Calculated values of band gaps follow for 14 crystals that contain germanium. Method: HSE06. Program: VASP. The structures used here were relaxed in advance at the PBE level. Mean atomic mass is taken from the formula rather than calculated.

| crystal | mean atomic mass (u) | band gap (eV) |
|---|---|---|
| SiGeP8C4 (P-43m) | 28.33 | 0.000 |
| Ge2PbSe3 (P-3m1) | 98.23 | 0.418 |
| Hf2GeSnO8 (Immm) | 56.36 | 3.461 |
| Si2Ge (C2/c) | 42.93 | 1.014 |
| Cu2GeP2Cl2 (Fmm2) | 47.51 | 0.000 |
| SiGeSn3C3 (R3m) | 61.61 | 0.225 |
| Ti3GeO8 (Cmmm) | 28.69 | 3.021 |
| Si3Ge3Sn2 (P3m1) | 67.45 | 0.000 |
| SiGe (P-6m2) | 50.36 | 0.753 |
| TiGe3O8 (Cmmm) | 32.81 | 1.675 |
| SiGe4PbN8 (C2/m) | 45.56 | 1.638 |
| Hf3SiGe2O12 (P2) | 50.04 | 5.995 |
| GeSe2 (I-42d) | 76.86 | 2.492 |
| ZrGeO4 (I-4m2) | 37.98 | 4.443 |

Knowing the band gap of a crystal in this table says little about its mean atomic mass. The 5 crystals that contain oxygen have a mean band gap of 3.719 eV. The others average 0.727 eV.